### Table of mean nearest-neighbour distance and density for crystals that contain silver

Calculated with EAM in LAMMPS 22 Jul 2025: mean nearest-neighbour distance and density for 13 crystals that contain silver. Mean atomic mass is not a calculated result. It follows from the formula.

```
crystal            mean nearest-neighbour distance (Å)  density (g/cm³)  mean atomic mass (u)
Co10NiAg (P3m1)                                  2.500              9.0                 62.99
Co2CuAg (P4mm)                                   2.540              9.2                 72.32
Co2CuAg (P-6m2)                                  2.559              9.2                 72.32
CoAg (P3m1)                                      2.590              9.7                 83.40
AgMo3 (Pm-3n)                                    2.625              9.9                 98.93
CoCuAg2 (Pmm2)                                   2.679              9.6                 84.55
CuAgPt2 (P4/mmm)                                 2.690             16.5                140.39
NiAgAuPd (Cm)                                    2.714             13.0                117.49
AgW2 (CdI2 type)                                 2.744             15.5                158.52
Ag2Au2Pt (P2/c)                                  2.794             16.4                160.95
Ta2Ag3W3 (R-3m)                                  2.803             15.1                154.63
AgAu2 (CdI2 type)                                2.851             16.5                167.27
TiAg (P4/nmm)                                    2.916              7.3                 77.87
```

For the 5 crystals that contain cobalt, mean density is 9.3 g/cm³. For all others it is 13.8 g/cm³. On the whole, mean atomic mass follows density: the higher the density, the higher the mean atomic mass, with exceptions. One exception: the density of CuAgPt2 is higher than that of AgW2, 16.5 g/cm³ against 15.5 g/cm³, yet its mean atomic mass, 140.39 u, is lower than 158.52 u. AgW2 has the heavier atoms but is less dense than CuAgPt2, because its atoms take up more room (17.0 Å³ per atom against 14.2 Å³).